For 20 sulfur vacancies, the outward shift of the neighbours and maximum shift of a host atom below were computed with PET-OMAD-S using UPET.

```json
[
  {"crystal": "Sn3Pb3SeS5", "crystal structure": "Cm", "defect": "S vacancy (site 1 of 5), cell of 35 atoms", "mean outward shift of neighbours (Å)": -0.124, "max. shift of a host atom (Å)": 0.309},
  {"crystal": "BaPbSO6", "crystal structure": "F-43m", "defect": "S vacancy, cell of 35 atoms", "mean outward shift of neighbours (Å)": 0.524, "max. shift of a host atom (Å)": 0.524},
  {"crystal": "ScZrAgS4", "crystal structure": "Imma", "defect": "S vacancy (next to 1 Ag, 1 Sc and 2 Zr), cell of 27 atoms", "mean outward shift of neighbours (Å)": -0.380, "max. shift of a host atom (Å)": 1.666},
  {"crystal": "Zn6TeSeS4", "crystal structure": "P3m1", "defect": "S vacancy (site 2 of 4), cell of 35 atoms", "mean outward shift of neighbours (Å)": -0.080, "max. shift of a host atom (Å)": 0.760},
  {"crystal": "PbS2", "crystal structure": "I4/mcm", "defect": "S vacancy, cell of 23 atoms", "mean outward shift of neighbours (Å)": -0.194, "max. shift of a host atom (Å)": 0.194},
  {"crystal": "Zn2Cd4SeS5", "crystal structure": "Cm", "defect": "S vacancy (site 3 of 5), cell of 23 atoms", "mean outward shift of neighbours (Å)": -0.239, "max. shift of a host atom (Å)": 0.756},
  {"crystal": "CuRh2S4", "crystal structure": "spinel", "defect": "S vacancy, cell of 27 atoms", "mean outward shift of neighbours (Å)": 0.128, "max. shift of a host atom (Å)": 0.533},
  {"crystal": "Cd2SeS", "crystal structure": "R-3m", "defect": "S vacancy, cell of 27 atoms", "mean outward shift of neighbours (Å)": 0.240, "max. shift of a host atom (Å)": 0.257},
  {"crystal": "As4Se3S3", "crystal structure": "–", "defect": "S vacancy (site 2 of 3), sheet, cell of 29 atoms", "mean outward shift of neighbours (Å)": -0.115, "max. shift of a host atom (Å)": 0.354},
  {"crystal": "NbWS4", "crystal structure": "–", "defect": "S vacancy (next to 2 Nb and 1 W), sheet, cell of 35 atoms", "mean outward shift of neighbours (Å)": 0.006, "max. shift of a host atom (Å)": 0.085},
  {"crystal": "CaYPS", "crystal structure": "Pmmm", "defect": "S vacancy, −1.6% biaxial strain in the (100) plane, cell of 31 atoms", "mean outward shift of neighbours (Å)": 0.053, "max. shift of a host atom (Å)": 0.101},
  {"crystal": "NbS2", "crystal structure": "–", "defect": "S vacancy, sheet, cell of 35 atoms", "mean outward shift of neighbours (Å)": 0.415, "max. shift of a host atom (Å)": 0.436},
  {"crystal": "Sn3Pb3Te2SeS3", "crystal structure": "Cm", "defect": "S vacancy (site 2 of 2), cell of 35 atoms", "mean outward shift of neighbours (Å)": -0.070, "max. shift of a host atom (Å)": 0.134},
  {"crystal": "SnPb5Se2S4", "crystal structure": "C2/m", "defect": "S vacancy (next to 4 Pb and 2 Sn), cell of 23 atoms", "mean outward shift of neighbours (Å)": -0.095, "max. shift of a host atom (Å)": 0.467},
  {"crystal": "InTlS2", "crystal structure": "R-3m", "defect": "S vacancy, cell of 27 atoms", "mean outward shift of neighbours (Å)": 0.261, "max. shift of a host atom (Å)": 0.261},
  {"crystal": "Mo6SbS8", "crystal structure": "R-3", "defect": "S vacancy (next to 4 Mo), cell of 29 atoms", "mean outward shift of neighbours (Å)": 0.021, "max. shift of a host atom (Å)": 2.639},
  {"crystal": "BaMo6S8", "crystal structure": "R-3", "defect": "S vacancy (4-fold site), cell of 29 atoms", "mean outward shift of neighbours (Å)": 0.039, "max. shift of a host atom (Å)": 0.143},
  {"crystal": "Hf2S", "crystal structure": "P6_3/mmc", "defect": "S vacancy, cell of 23 atoms", "mean outward shift of neighbours (Å)": -0.059, "max. shift of a host atom (Å)": 0.061},
  {"crystal": "PbS", "crystal structure": "rock salt", "defect": "S vacancy, cell of 31 atoms", "mean outward shift of neighbours (Å)": -0.094, "max. shift of a host atom (Å)": 0.094},
  {"crystal": "CdS", "crystal structure": "rock salt", "defect": "S vacancy, cell of 31 atoms", "mean outward shift of neighbours (Å)": 0.069, "max. shift of a host atom (Å)": 0.069}
]
```

In this table, maximum shift of a host atom and outward shift of the neighbours show no clear relation. The outward shift of the neighbours ranges from -0.380 Å for the S vacancy in ScZrAgS4 to 0.524 Å for the S vacancy in BaPbSO6.